Listed here are 11 crystals of space group R-3m with their elastic constant C12 and elastic constant C33, each obtained from a MACE-MPA-0 calculation in MACE 0.3.16.

```
crystal     C12 (GPa)  C33 (GPa)
Nb5C2N3        232.00      344.5
MgPdO2         185.03      223.2
FePd           120.66      323.3
Hf5B4C         106.70      296.5
Mg3ZnGe2O8     103.57      288.0
LiCuO2         102.18      179.4
Mo3Sb2          70.65      153.6
MgZnSe2         48.12      119.3
MgAl            38.94      105.6
K2SrC2O6        37.20       40.8
Li4GaIn2Bi      18.03       57.7
```

At 344.5 GPa, the elastic constant C33 of Nb5C2N3 is the highest in the set, while K2SrC2O6 comes lowest with 40.8 GPa. Looking across the table, elastic constant C33 and elastic constant C12 tend to rise together, although the trend is not strict. For Hf5B4C and MgPdO2, things go the other way: Hf5B4C leads in elastic constant C33 with 296.5 GPa against 223.2 GPa, but its elastic constant C12 is lower, at 106.70 GPa compared with 185.03 GPa.